Crystals that contain fluorine: calculated formation energy, Poisson's ratio and bulk modulus

Using SevenNet 0.13.0 with SevenNet-0+D3(BJ), we computed the formation energy, Poisson's ratio and bulk modulus of 8 crystals that contain fluorine, and the table reports the results.

| crystal | structure | formation energy (eV/atom) | Poisson's ratio | bulk modulus (GPa) |
|---|---|---|---|---|
| LiLuF4 | P2/c | -3.788 | 0.397 | 91.0 |
| Cd2HgF6 | C2/c | -1.922 | 0.419 | 85.1 |
| BaSrF4 | Imma | -3.946 | 0.318 | 59.9 |
| K2PdF6 | Fm-3m | -2.098 | 0.326 | 26.1 |
| Sc2Br3F3 | R3 | -2.862 | 0.318 | 23.4 |
| PH2C8SF3 | P-1 | -0.270 | 0.323 | 17.2 |
| SbI3Cl2F6 | P-1 | -1.384 | 0.331 | 8.6 |
| SbI3F8 | P-1 | -1.663 | 0.336 | 8.4 |

A higher formation energy is mostly accompanied by a lower bulk modulus in this set, though not in every case. An example that departs from the trend is Cd2HgF6. Its formation energy of -1.922 eV/atom lies above the -2.862 eV/atom of Sc2Br3F3, yet its bulk modulus is higher: 85.1 GPa against 23.4 GPa.

The tendency likewise fails for PH2C8SF3 and SbI3F8. At -0.270 eV/atom, the formation energy of PH2C8SF3 is higher than the -1.663 eV/atom of SbI3F8, while its bulk modulus, at 17.2 GPa, is higher than that of SbI3F8 (8.4 GPa). The values of the formation energy span a range between BaSrF4, at -3.946 eV/atom, and PH2C8SF3, at -0.270 eV/atom.